Density and mean nearest-neighbour distance of crystals of space group Cmm2

The table lists the density and mean nearest-neighbour distance of 19 crystals of space group Cmm2, calculated with PBE in SIESTA.

| crystal | density (g/cm³) | mean nearest-neighbour distance (Å) |
|---|---|---|
| Mg3CdSe2S2 | 3.3 | 2.53 |
| VCu3Se2S2 | 4.4 | 2.30 |
| TiNbV2O8 | 4.8 | 1.92 |
| TiNbMo2O8 | 5.6 | 1.97 |
| Ba3ZrTi2O9 | 5.9 | 2.13 |
| ZrHf2TiO8 | 7.0 | 2.03 |
| Nb2WMoO8 | 7.0 | 2.01 |
| Nb2RuWO8 | 7.2 | 2.00 |
| TiTa2NbO8 | 7.5 | 1.99 |
| TiNbW2O8 | 7.7 | 1.97 |
| Nb2IrWO8 | 8.2 | 2.01 |
| AlW | 11.1 | 2.70 |
| NbW | 13.5 | 2.77 |
| WMo | 14.5 | 2.74 |
| TiTaW2 | 14.7 | 2.75 |
| TaNbW2 | 15.6 | 2.76 |
| TaAgW2 | 16.0 | 2.75 |
| TaW2Mo | 16.2 | 2.75 |
| TaW | 17.7 | 2.77 |

Crystals with a higher density mostly have a larger mean nearest-neighbour distance as well. Compare TiNbW2O8 and Mg3CdSe2S2: the density is 7.7 g/cm³ against 3.3 g/cm³, so higher for TiNbW2O8, but the mean nearest-neighbour distance of TiNbW2O8, 1.97 Å, is smaller than the 2.53 Å of Mg3CdSe2S2. TiTa2NbO8 and VCu3Se2S2 likewise run against the trend, since the density of TiTa2NbO8 is higher, 7.5 g/cm³ compared with 4.4 g/cm³, while its mean nearest-neighbour distance is smaller, 1.99 Å compared with 2.30 Å.

Such calculations cannot tell whether each of these crystals can be made. Some exist only on paper.